# Crystals that contain caesium: volume per atom and density

Calculations with PBE in VASP 6.6.1 gave the volume per atom and density of 9 crystals that contain caesium. The table shows the results. The formula alone gives the mean atomic mass. No calculation is needed for it.

\begin{tabular}{lrrrr}
\hline
crystal & structure & volume per atom (Å³) & mean atomic mass (u) & density (g/cm³) \\
\hline
Cs4Ti & P-43m & 98.55 & 116 & 2.0 \\
CsWS3 & cubic perovskite & 22.62 & 83 & 6.1 \\
Cs2B & cubic Laves & 50.80 & 92 & 3.0 \\
CsCaF4 & P4/mmm & 22.16 & 41 & 3.1 \\
CsLi3P2 & R-3m & 28.63 & 36 & 2.1 \\
Cs3C & Cu3Au type & 57.94 & 103 & 2.9 \\
CsI & rock salt & 60.56 & 130 & 3.6 \\
Cs2Si3 & P-3m1 & 35.67 & 70 & 3.3 \\
CsTiSi2 & P4mm & 25.79 & 59 & 3.8 \\
\hline
\end{tabular}

The smallest volume per atom belongs to CsCaF4 (22.16 Å³). The largest belongs to Cs4Ti (98.55 Å³). Crystals with a higher mean atomic mass mostly have a larger volume per atom as well. An exception is CsWS3. Its mean atomic mass of 83 u is higher than the 36 u of CsLi3P2. Its volume per atom of 22.62 Å³ is smaller than the 28.63 Å³ of CsLi3P2.